Calculated with PBEsol in the unnamed code, the maximum shift of a host atom, outward shift of the neighbours and defect formation energy of 12 point defects in crystals that contain lead are set out below.

| crystal | crystal structure | defect | max. shift of a host atom (Å) | mean outward shift of neighbours (Å) | defect formation energy (eV) |
|---|---|---|---|---|---|
| Ge11Pb | P3m1 | Ge vacancy (site 3 of 11), cell of 47 atoms | 2.33 | -0.61 | -0.104 |
| Ba2ScPbO6 | Fm-3m | Sc-on-Ba antisite, cell of 30 atoms | 0.99 | -0.08 | -2.026 |
| Mg2SnPbSe4 | Pmm2 | Se vacancy (site 3 of 4), cell of 31 atoms | 0.37 | -0.07 | 2.312 |
| PbS | rock salt | S vacancy, cell of 53 atoms | 0.06 | -0.06 | 2.158 |
| SnPbSe2 | Cm | Se-on-Pb antisite (site 3 of 3), cell of 24 atoms | 0.24 | -0.04 | 2.100 |
| CdPbAs2 | I-42d | As vacancy, cell of 31 atoms | 0.56 | 0.03 | 0.411 |
| Pb3SeS2 | C2/m | Se-on-S antisite (site 3 of 3), cell of 36 atoms | 0.06 | 0.05 | 0.056 |
| TiSnPb2O6 | P4mm | Pb-on-Sn antisite, cell of 40 atoms | 0.10 | 0.06 | 2.873 |
| Sn3Pb3Se5S | P3m1 | Sn vacancy (site 2 of 3), cell of 35 atoms | 0.21 | 0.11 | 1.226 |
| HfPbO3 | Pbam | Pb vacancy (8-fold site), cell of 39 atoms | 0.48 | 0.17 | 4.248 |
| TaAlPb2O6 | Pmm2 | O vacancy (site 2 of 5), cell of 39 atoms | 0.20 | 0.20 | 5.019 |
| ZrTiPb2O6 | Cm | Pb vacancy (site 1 of 2), cell of 29 atoms | 0.44 | 0.33 | 4.511 |

- On the whole, a larger outward shift of the neighbours goes with a higher defect formation energy.
- One departure from the tendency involves the Se-on-S antisite in Pb3SeS2 and the Se vacancy in Mg2SnPbSe4. Although the Se-on-S antisite in Pb3SeS2 has the larger outward shift of the neighbours of the two, at 0.05 Å against -0.07 Å, its defect formation energy of 0.056 eV is lower than the 2.312 eV of the Se vacancy in Mg2SnPbSe4.
- Of the crystals listed, 5 contain oxygen. Their mean outward shift of the neighbours is 0.14 Å, compared with -0.08 Å for the others.

Defect energies refer to neutral defects, with atoms exchanged with the pure elements.